Below are calculated mean nearest-neighbour distance, bulk modulus and elastic constant C11 for 20 crystals that contain cobalt. The calculations used SevenNet-l3i5 and ran in SevenNet 0.13.0. No calculation went into the mean atomic mass. The formula determines it.

```json
[
  {"crystal": "Li11Co2", "structure": "I-43m", "mean nearest-neighbour distance (Å)": 2.6863, "bulk modulus (GPa)": 23, "mean atomic mass (u)": 14.94, "C11 (GPa)": 45},
  {"crystal": "Mg11Co2", "structure": "I-43m", "mean nearest-neighbour distance (Å)": 2.7922, "bulk modulus (GPa)": 46, "mean atomic mass (u)": 29.63, "C11 (GPa)": 77},
  {"crystal": "CoNi3Cu8", "structure": "Pm-3m", "mean nearest-neighbour distance (Å)": 2.3540, "bulk modulus (GPa)": 126, "mean atomic mass (u)": 61.95, "C11 (GPa)": 127},
  {"crystal": "AlGaCo", "structure": "half-Heusler", "mean nearest-neighbour distance (Å)": 2.4547, "bulk modulus (GPa)": 106, "mean atomic mass (u)": 51.88, "C11 (GPa)": 137},
  {"crystal": "CoAgAs2", "structure": "P-3m1", "mean nearest-neighbour distance (Å)": 2.4693, "bulk modulus (GPa)": 99, "mean atomic mass (u)": 79.16, "C11 (GPa)": 140},
  {"crystal": "Al8CoNi3", "structure": "P4/mmm", "mean nearest-neighbour distance (Å)": 2.4392, "bulk modulus (GPa)": 107, "mean atomic mass (u)": 37.57, "C11 (GPa)": 147},
  {"crystal": "AlCoNi", "structure": "half-Heusler", "mean nearest-neighbour distance (Å)": 2.3528, "bulk modulus (GPa)": 141, "mean atomic mass (u)": 48.20, "C11 (GPa)": 182},
  {"crystal": "CoNiMoSi6", "structure": "I4mm", "mean nearest-neighbour distance (Å)": 2.3552, "bulk modulus (GPa)": 171, "mean atomic mass (u)": 42.45, "C11 (GPa)": 189},
  {"crystal": "Fe3Co10Pt", "structure": "P3m1", "mean nearest-neighbour distance (Å)": 2.4380, "bulk modulus (GPa)": 83, "mean atomic mass (u)": 68.00, "C11 (GPa)": 192},
  {"crystal": "Co2NiIrSi8", "structure": "R3m", "mean nearest-neighbour distance (Å)": 2.3105, "bulk modulus (GPa)": 163, "mean atomic mass (u)": 49.45, "C11 (GPa)": 196},
  {"crystal": "Al3CoNiPt", "structure": "P4mm", "mean nearest-neighbour distance (Å)": 2.5002, "bulk modulus (GPa)": 181, "mean atomic mass (u)": 65.61, "C11 (GPa)": 212},
  {"crystal": "Fe3Co10Pd", "structure": "P3m1", "mean nearest-neighbour distance (Å)": 2.4228, "bulk modulus (GPa)": 149, "mean atomic mass (u)": 61.66, "C11 (GPa)": 248},
  {"crystal": "Al2Co3Ru3", "structure": "P-6m2", "mean nearest-neighbour distance (Å)": 2.5934, "bulk modulus (GPa)": 211, "mean atomic mass (u)": 66.75, "C11 (GPa)": 273},
  {"crystal": "CoCu", "structure": "P-3m1", "mean nearest-neighbour distance (Å)": 2.4840, "bulk modulus (GPa)": 201, "mean atomic mass (u)": 61.24, "C11 (GPa)": 274},
  {"crystal": "LaCo2C2", "structure": "I4/mmm", "mean nearest-neighbour distance (Å)": 2.1558, "bulk modulus (GPa)": 134, "mean atomic mass (u)": 56.16, "C11 (GPa)": 279},
  {"crystal": "Mn2Co4HgGe", "structure": "R-3m", "mean nearest-neighbour distance (Å)": 2.4603, "bulk modulus (GPa)": 189, "mean atomic mass (u)": 77.35, "C11 (GPa)": 288},
  {"crystal": "FeCo3Si4", "structure": "R3", "mean nearest-neighbour distance (Å)": 2.3127, "bulk modulus (GPa)": 205, "mean atomic mass (u)": 43.12, "C11 (GPa)": 309},
  {"crystal": "TiTa2NbCo8", "structure": "P3m1", "mean nearest-neighbour distance (Å)": 2.4907, "bulk modulus (GPa)": 218, "mean atomic mass (u)": 81.18, "C11 (GPa)": 313},
  {"crystal": "TiCo4Mo", "structure": "P-6m2", "mean nearest-neighbour distance (Å)": 2.4560, "bulk modulus (GPa)": 208, "mean atomic mass (u)": 63.26, "C11 (GPa)": 336},
  {"crystal": "CoNi2Pt12", "structure": "I4/m", "mean nearest-neighbour distance (Å)": 2.7251, "bulk modulus (GPa)": 262, "mean atomic mass (u)": 167.82, "C11 (GPa)": 337}
]
```

The bulk modulus ranges from 23 GPa for Li11Co2 up to 262 GPa for CoNi2Pt12. There is a clear trend. A higher bulk modulus tends to come with a higher elastic constant C11. A few crystals may break it. CoNi3Cu8 and Fe3Co10Pt go against the trend. The bulk modulus is 126 GPa for CoNi3Cu8 and 83 GPa for Fe3Co10Pt. But the elastic constant C11 is 127 GPa for CoNi3Cu8 and 192 GPa for Fe3Co10Pt, so it is lower for CoNi3Cu8. The same happens with CoNiMoSi6 and LaCo2C2. Of the two, CoNiMoSi6 has the higher bulk modulus (171 GPa against 134 GPa). Its elastic constant C11, though, is lower: 189 GPa against 279 GPa.